# Calculated Fermi velocity and density of states near the Fermi level of crystals that contain mercury

This table gives Fermi velocity and density of states near the Fermi level for 17 crystals that contain mercury, all values calculated with PBEsol in VASP.

```
crystal	mean Fermi velocity (×10⁵ m/s)	DOS within 0.2 eV of the Fermi level (states/eV per atom)
AgHgBrCl (P3m1)	1.57	0.88
ZnHgSO (P3m1)	1.95	0.19
Hg2PCl (R3m)	3.83	0.15
Ba2Hg (I4/mmm)	4.30	0.97
CaLiAlHg (F-43m)	4.99	0.18
NaSrHg2 (Heusler)	5.50	0.85
ZnHgTeSe (R3m)	5.63	0.52
TaHg3 (Cu3Au type)	6.26	0.32
LiHg2Bi (Heusler)	6.43	0.25
Na3Hg (I4/mmm)	7.99	0.42
ZnHgTeSe (Amm2)	8.04	0.22
HgPbBi2 (P4/mmm)	9.73	0.53
MgHg (R-3m)	11.32	0.38
AuHg (NiAs type)	11.59	0.24
LiHg3 (Cu3Au type)	11.75	0.32
In2Hg (I4/mmm)	12.59	0.42
MgHg (CsCl type)	14.15	0.34
```

The Fermi velocity of these crystals shows no clear dependence on their density of states near the Fermi level. Ba2Hg has the highest density of states near the Fermi level in the table, at 0.97 states/eV per atom, and Hg2PCl the lowest, at 0.15 states/eV per atom.